For 7 crystals that contain copper, the effective electron mass and formation energy were calculated with LDA using GPAW 26.7.0. The values are given below. The mean atomic mass in the table is not a result of the calculations but follows directly from the formula.

| crystal | structure | electron mass (mₑ) | formation energy (eV/atom) | mean atomic mass (u) |
|---|---|---|---|---|
| Li5CuCl6 | C2/m | 0.51 | −1.75 | 25.9 |
| AlCuO2 | R-3m | 0.72 | −2.35 | 30.6 |
| AlGaCu2O4 | P-3m1 | 0.56 | −1.95 | 36.0 |
| ScInCu2O4 | C2/m | 0.50 | −1.97 | 43.9 |
| Mg2AlCuSe4 | I-42m | 0.15 | −0.91 | 56.9 |
| TaCuO3 | R-3c | 0.57 | −2.33 | 58.5 |
| BaCuTeF | P4/nmm | 0.32 | −2.02 | 86.9 |

In terms of formation energy, Mg2AlCuSe4 comes out on top with −0.91 eV/atom, and AlCuO2 at the bottom with −2.35 eV/atom. A higher formation energy mostly goes together with a smaller effective electron mass in this table. An exception is found for Li5CuCl6 and BaCuTeF: Li5CuCl6 has the higher formation energy of the two (−1.75 eV/atom against −2.02 eV/atom), yet its effective electron mass is larger (0.51 mₑ against 0.32 mₑ). The mean formation energy is −2.15 eV/atom for the 4 crystals that contain oxygen and −1.56 eV/atom for all others in the table.

It cannot be concluded from such calculations that every one of these crystals can be synthesised. Some are known only as hypothetical structures.